This table records the net spin moment per atom and density of states near the Fermi level calculated for 11 crystals of two elements. GPAW was used with MS2 throughout.

| crystal | structure | net moment per atom (μB) | DOS within 0.2 eV of the Fermi level (states/eV per atom) |
|---|---|---|---|
| MnPd | CsCl type | 2.27 | 0.5 |
| FePt | P4/mmm | 1.70 | 0.6 |
| MnNi3 | Cu3Au type | 1.35 | 0.5 |
| GaNi3 | Cu3Au type | 0.26 | 0.4 |
| TiSi2 | fluorite | 0.21 | 0.8 |
| Mn3Ge | Cu3Au type | 1.51 | 1.2 |
| TiAu | CsCl type | 0.53 | 0.7 |
| TiN | WC type | 0.31 | 0.5 |
| MnPt3 | Cu3Au type | 1.10 | 0.7 |
| Fe3Ge | Cu3Au type | 1.62 | 0.6 |
| Mn3Al | Fm-3m | 1.00 | 0.5 |

Of the crystals in the table, MnPd had the largest net spin moment per atom, at 2.27 μB, and TiSi2 the smallest, at 0.21 μB. No clear relation between the net spin moment per atom and the density of states near the Fermi level was seen in this table. The 3 crystals that contain titanium had a mean net spin moment per atom of 0.35 μB, the others one of 1.35 μB.